This section collects band gap, surface energy, work function and density of states near the Fermi level for 8 films that contain selenium. All values are my own PBE results from CP2K 2026.2.

| crystal | crystal structure | film | band gap (eV) | surface energy (J/m²) | work function (eV) | DOS within 0.2 eV of the Fermi level (states/eV per atom) |
|---|---|---|---|---|---|---|
| TiSe(001) | Pnma | 9.4 Å | 0.000 | 1.040 | 4.00 | 1.2 |
| PdTeSe(11-20) | P3m1 | 9.8 Å | 0.000 | 0.590 | 4.62 | 0.3 |
| ZnNiSe2(11-20) | R-3m | 7.2 Å | 0.000 | 0.503 | 4.67 | 0.7 |
| PdSe(11-20) | NiAs type | 3.9 Å | 0.000 | 0.361 | 4.74 | 1.1 |
| Nb2Se3(010) | P2_1/m | 6.9 Å | 0.000 | 0.740 | 4.85 | 0.5 |
| PdSe2(111) | Pa-3 | 3.7 Å | 0.000 | 0.451 | 5.08 | 0.6 |
| CuSe2(010) | Pnnm | 9.3 Å | 0.000 | 0.127 | 5.26 | 0.5 |
| AgSe(110) | zinc blende | 6.3 Å | 0.000 | 0.323 | 5.76 | 1.4 |

On the whole, the surface energy falls as the work function rises, though not for every pair. Nb2Se3(010) and ZnNiSe2(11-20) go against this: Nb2Se3(010) has the larger work function of the two (4.85 eV against 4.67 eV), yet its surface energy is higher (0.740 J/m² against 0.503 J/m²).